## Crystals of three elements: median optical transition energy, onset of strong absorption and extinction coefficient at 193 nm

VASP 6.6.1 calculations with r2SCAN (shifted to the evGW0@r2SCAN gap) give the median optical transition energy, onset of strong absorption and extinction coefficient at 193 nm of the 14 crystals of three elements listed here.

```
crystal,structure,median optical transition energy (eV),onset of absorption above 10 per μm (eV),extinction coefficient at 193 nm
RbCdF3,cubic perovskite,18.6,8.795,0.000
KCdF3,cubic perovskite,18.1,8.924,0.000
NaCdF3,cubic perovskite,16.3,8.565,0.000
TaTlF8,Amm2,13.9,6.605,0.133
NbTlF8,Amm2,13.0,6.618,0.133
YAlO3,cubic perovskite,11.1,6.732,0.015
VTlF8,Amm2,10.1,6.283,0.263
SnPbO3,cubic perovskite,7.7,4.770,1.609
Si2PN3,P2_1,7.7,3.872,1.328
HfPbO3,cubic perovskite,7.0,3.900,1.558
PbZrO3,cubic perovskite,6.6,3.760,1.675
Ge2PN3,P2_1,5.8,2.725,1.762
W3MoO12,I4mm,5.5,2.396,1.411
InAgSe2,I-42d,4.8,2.144,1.613
```

- The median optical transition energy is highest for RbCdF3, at 18.6 eV, and lowest for InAgSe2, at 4.8 eV.
- Crystals with a higher onset of strong absorption mostly have a higher median optical transition energy as well.
- Compared with TaTlF8, YAlO3 has a higher onset of strong absorption, 6.732 eV against 6.605 eV, but a lower median optical transition energy, 11.1 eV against 13.9 eV.
- Along NaCdF3 16.3 eV, KCdF3 18.1 eV, RbCdF3 18.6 eV, each step down the group increases the median optical transition energy.
- Averaged over the 3 crystals that contain cadmium, the median optical transition energy is 17.7 eV. The remaining crystals average 8.5 eV.